## The density, lattice parameter c and volume per atom of crystals of the NiAs type that contain sulfur from calculation

For 7 crystals of the NiAs type that contain sulfur, the density, lattice parameter c and volume per atom listed in the table are results of calculations carried out with UPET at the PET-OMAD-S level.

| crystal | density (g/cm³) | c (Å) | volume per atom (Å³) |
|---|---|---|---|
| HgS | 9.28 | 6.5308 | 20.8 |
| LuS | 8.93 | 6.8557 | 19.2 |
| PdS | 7.35 | 5.6132 | 15.6 |
| CoS | 6.37 | 4.9945 | 11.9 |
| CdS | 5.99 | 6.3689 | 20.0 |
| ZnS | 5.05 | 5.7957 | 16.0 |
| MgS | 2.67 | 6.1581 | 17.5 |

The lattice parameter c spans the range from 4.9945 Å for CoS to 6.8557 Å for LuS. Taken together, the entries show the volume per atom growing with the lattice parameter c in most cases, so that a larger lattice parameter c mostly goes with a larger volume per atom.

A counterexample is provided by LuS, whose lattice parameter c is larger than that of HgS (6.8557 Å against 6.5308 Å) while its volume per atom is smaller (19.2 Å³ against 20.8 Å³). Replacing one element by the next heavier member of its group, as in ZnS 5.7957 Å, CdS 6.3689 Å, HgS 6.5308 Å, raises the lattice parameter c each time.